## Table of volume per atom, density and band gap for crystals that contain fluorine

I calculated volume per atom, density and band gap for 8 crystals that contain fluorine with r2SCAN, using the unnamed plane-wave code. The results are collected in the table below.

```
crystal     structure  volume per atom (Å³)  density (g/cm³)  band gap (eV)
CaZnF4         P4/mmm                 11.82            4.250            5.1
LaOF             R-3m                 15.95            6.036            4.7
SiF3            Fm-3m                 14.71            2.401            4.6
HfNF     half-Heusler                 11.33           10.330            4.4
KNaFeF4          I4mm                 14.78            3.113            1.3
MgFeF4           Cmmm                 11.50            3.757            1.0
In2FeF4        I4/mmm                 16.71            5.130            0.0
TiCoF6         P4/mmm                 14.57            3.146            0.0
```

The density and the band gap do not appear to be related in any clear way here. The 3 crystals that contain iron have a mean band gap of 0.8 eV. The others have a mean of 3.8 eV.